The table below lists the band gap and effective hole mass of 7 crystals of space group Cm, calculated with r2SCAN in the unnamed plane-wave code. Prior to these calculations, the structures had been relaxed with PBE. Mean atomic masses are also listed. They follow from the formula of each crystal rather than from the calculations.

| crystal | band gap (eV) | mean atomic mass (u) | hole mass (mₑ) |
|---|---|---|---|
| GaAlSb2 | 0.6 | 85 | 0.14 |
| Sc2Ge2Te5 | 0.9 | 97 | 0.26 |
| Si2SnC3 | 1.2 | 35 | 0.44 |
| GaAlAs2 | 1.3 | 62 | 0.21 |
| MgZn3O4 | 1.7 | 36 | 0.81 |
| GaAlP2 | 1.9 | 40 | 0.35 |
| ZrHfSiGeO8 | 4.3 | 42 | 4.62 |

In general, the effective hole mass is larger where the band gap is larger. Against this tendency, GaAlAs2 has a larger band gap than Sc2Ge2Te5 (1.3 eV and 0.9 eV) but a smaller effective hole mass (0.21 mₑ and 0.26 mₑ). Among the entries, ZrHfSiGeO8 has the largest band gap, at 4.3 eV, and GaAlSb2 has the smallest band gap, at 0.6 eV.